The table below lists the maximum shift of a host atom and gap between filled and empty levels of 10 point defects in crystals that contain selenium, as calculated with PBE in VASP 6.6.1.

| crystal | crystal structure | defect | max. shift of a host atom (Å) | gap between filled and empty levels (eV) |
|---|---|---|---|---|
| MgGeSeS | R3m | S vacancy, cell of 27 atoms | 0.44 | 0.986 |
| Cd3TeSeS | P3m1 | Te-on-S antisite (site 2 of 2), cell of 36 atoms | 0.29 | 0.137 |
| Zn5TeSeS3 | R3m | Te-on-S antisite (site 2 of 3), cell of 30 atoms | 0.22 | 0.355 |
| ZnCd3Se4 | P3m1 | Cd-on-Zn antisite, cell of 32 atoms | 0.15 | 0.578 |
| CdHgTeSe | R3m | Se-on-Te antisite, cell of 28 atoms | 0.15 | 0.000 |
| ZnCdSeS | P3m1 | Cd-on-Zn antisite (next to 1 S and 3 Se), cell of 32 atoms | 0.14 | 0.733 |
| Se | P3_121 | Se vacancy, −0.8% biaxial strain in the (0001) plane, cell of 26 atoms | 0.12 | 0.000 |
| Mg3HgSe2S2 | Pmm2 | S-on-Se antisite (next to 2 Hg and 2 Mg), cell of 32 atoms | 0.11 | 1.389 |
| BiSbTe2Se | – | Sb vacancy, sheet, cell of 34 atoms | 0.11 | 0.000 |
| PtSe2 | – | Pt-on-Se antisite, sheet, cell of 36 atoms | 0.03 | 1.365 |

There is no obvious connection here between gap between filled and empty levels and maximum shift of a host atom. No crystal in the table exceeds the S vacancy in MgGeSeS in maximum shift of a host atom, which reaches 0.44 Å there, and none falls below the Pt-on-Se antisite in PtSe2, at 0.03 Å.